# Results for crystals that contain lanthanum: Young's modulus, mean nearest-neighbour distance and elastic constant C44

The following values are calculated, not measured: Young's modulus, mean nearest-neighbour distance and elastic constant C44 for 6 crystals that contain lanthanum, obtained with r2SCAN+rVV10 in VASP.

| crystal | structure | Young's modulus (GPa) | mean nearest-neighbour distance (Å) | C44 (GPa) |
|---|---|---|---|---|
| LaB6 | Pm-3m | 333 | 1.8557 | 96.28 |
| LaRh3B | Pm-3m | 185 | 2.3016 | 53.14 |
| LaHS | P4/nmm | 113 | 2.6417 | 48.64 |
| La3InO | Pm-3m | 105 | 2.7417 | 39.36 |
| LaCd | CsCl type | 52 | 3.3878 | 34.42 |
| LaIn | CsCl type | 61 | 3.4113 | 42.14 |

There is a general tendency for the Young's modulus to be lower in crystals whose mean nearest-neighbour distance is larger, with some departures. One departure from the trend: LaIn has a larger mean nearest-neighbour distance than LaCd (3.4113 Å versus 3.3878 Å), while its Young's modulus is higher (61 GPa versus 52 GPa).